**Worked example: density, volume per atom and Fermi velocity of crystals of two elements**

Using the unnamed code with HSE12, density, volume per atom and Fermi velocity were computed for 8 crystals of two elements, and these values make up the table below.

```
crystal	structure	density (g/cm³)	volume per atom (Å³)	mean Fermi velocity (×10⁵ m/s)
PtRu	P4/nmm	17.47	14.076	8.460
PtRh	P4/nmm	17.34	14.264	5.698
AgPt	P4/nmm	15.54	16.189	9.504
TaC	rock salt	14.60	10.975	12.701
NbRh3	Cu3Au type	11.79	14.138	7.523
AuSn	NiAs type	11.46	22.880	12.057
TiPd	Pmma	8.37	15.308	4.227
NbS	NiAs type	6.82	15.205	7.514
```

No clear connection between Fermi velocity and density can be read from these values. Both NbRh3 and NbS have close values of Fermi velocity (7.523 ×10⁵ m/s and 7.514 ×10⁵ m/s), yet NbRh3 has a density of 11.79 g/cm³ and NbS one of 6.82 g/cm³. Of all entries, TaC shows the highest Fermi velocity (12.701 ×10⁵ m/s), while TiPd shows the lowest (4.227 ×10⁵ m/s).